# Table of change in volume per atom, density of states near the Fermi level and distance to the site's neighbours: tantalum-doped crystals

For 19 tantalum-doped crystals we calculated the change in volume per atom, density of states near the Fermi level and distance to the site's neighbours with PBE in the unnamed plane-wave code. The values are set out in the following table.

| crystal | crystal structure | defect | change in volume (%) | DOS within 0.4 eV of the Fermi level (states/eV per atom) | mean distance to neighbours (Å) |
|---|---|---|---|---|---|
| Zr2Ni | I4/mcm | Ta-doped, cell of 24 atoms | -1.115 | 1.2 | 3.12 |
| Nb2W | P-3m1 | Ta-doped, +1% biaxial strain in the (0001) plane, cell of 27 atoms | 0.370 | 1.0 | 2.86 |
| TiAl2CoPt2 | Amm2 | Ta-doped, cell of 36 atoms | 0.541 | 0.7 | 2.79 |
| Zr4Co7Ge6 | Im-3m | Ta-doped, cell of 34 atoms | -0.768 | 0.6 | 2.77 |
| TiNbSiGe | Cm | Ta-doped, cell of 32 atoms | 1.121 | 0.5 | 2.91 |
| ZrWMo2Si4 | Pmm2 | Ta-doped, cell of 32 atoms | 0.431 | 0.5 | 2.62 |
| TiAl2 | Cmmm | Ta-doped, cell of 36 atoms | 0.110 | 0.5 | 2.85 |
| Al2Mo | P4/mmm | Ta-doped, cell of 36 atoms | 0.823 | 0.4 | 2.72 |
| HfAl2 | P6_3/mmc | Ta-doped, cell of 36 atoms | -0.811 | 0.4 | 3.10 |
| ZrHfNbN3 | Imm2 | Ta-doped, cell of 30 atoms | -0.746 | 0.3 | 2.23 |
| HfTiSi2Ge2 | F222 | Ta-doped, cell of 36 atoms | 0.024 | 0.3 | 2.82 |
| Hf5TiN6 | P-3m1 | Ta-doped, cell of 48 atoms | -0.405 | 0.3 | 2.24 |
| TiSi2 | Fddd | Ta-doped, −3% biaxial strain in the (010) plane, cell of 36 atoms | 0.173 | 0.3 | 2.66 |
| Hf2Nb3WN6 | P3m1 | Ta-doped, cell of 48 atoms | 0.139 | 0.3 | 2.20 |
| HfTiSi4 | Amm2 | Ta-doped, cell of 54 atoms | -0.557 | 0.3 | 2.76 |
| HfSi | Pnma | Ta-doped, cell of 32 atoms | -0.793 | 0.3 | 2.73 |
| NbSiC2 | P3m1 | Ta-doped, cell of 32 atoms | 0.017 | 0.3 | 2.07 |
| NbN | NiAs type | Ta-doped, cell of 36 atoms | 0.007 | 0.2 | 2.20 |
| NbVN2 | Pmm2 | Ta-doped, cell of 32 atoms | 1.522 | 0.2 | 2.17 |

A higher density of states near the Fermi level tends to go with a larger distance to the site's neighbours, although not in every case. Ta-doped ZrWMo2Si4 and Ta-doped HfTiSi2Ge2 are an exception: the density of states near the Fermi level of Ta-doped ZrWMo2Si4 is higher (0.5 states/eV per atom against 0.3 states/eV per atom), but its distance to the site's neighbours of 2.62 Å is smaller than that of Ta-doped HfTiSi2Ge2 (2.82 Å). Another departure from the trend is seen with Ta-doped TiAl2CoPt2 and Ta-doped HfAl2. The density of states near the Fermi level of Ta-doped TiAl2CoPt2 is higher than that of Ta-doped HfAl2 (0.7 states/eV per atom against 0.4 states/eV per atom), but the distance to the site's neighbours of Ta-doped TiAl2CoPt2 is smaller, at 2.79 Å compared with 3.10 Å. The largest distance to the site's neighbours belongs to Ta-doped Zr2Ni (3.12 Å) and the smallest to Ta-doped NbSiC2 (2.07 Å). For the 5 entries that contain nitrogen, the mean distance to the site's neighbours is 2.21 Å. The remaining entries have a mean of 2.77 Å.